### On the volume per atom, density of states near the Fermi level and lattice parameter b of crystals of space group Pm that contain phosphorus

The table below lists the volume per atom, density of states near the Fermi level and lattice parameter b of 9 crystals of space group Pm that contain phosphorus, as they were calculated with LDA in SIESTA.

| crystal | volume per atom (Å³) | DOS within 0.2 eV of the Fermi level (states/eV per atom) | b (Å) |
|---|---|---|---|
| AgB3P3 | 16.11 | 0.16 | 4.08 |
| AuB3P3 | 16.04 | 0.15 | 4.02 |
| ZrHfIrP | 17.14 | 0.64 | 3.73 |
| ZrHfNiP | 15.65 | 0.66 | 3.56 |
| ZrHfCoP | 15.57 | 0.77 | 3.56 |
| Ta3Ru3P2 | 14.66 | 0.41 | 3.42 |
| FeNiBP | 9.26 | 0.59 | 3.18 |
| Ru3W3P2 | 13.96 | 0.70 | 2.95 |
| Cr3Ru3P2 | 12.22 | 0.84 | 2.79 |

The volume per atom ranged from 9.26 Å³ for FeNiBP to 17.14 Å³ for ZrHfIrP. Where the volume per atom was larger, the lattice parameter b was mostly larger too.

An exception was found in ZrHfIrP and AgB3P3. Although the volume per atom was larger for ZrHfIrP (17.14 Å³) than for AgB3P3 (16.11 Å³), the lattice parameter b of ZrHfIrP was smaller: 3.73 Å against 4.08 Å. For the 3 crystals that contain zirconium, the mean volume per atom was 16.12 Å³. For the rest of the table it was 13.71 Å³.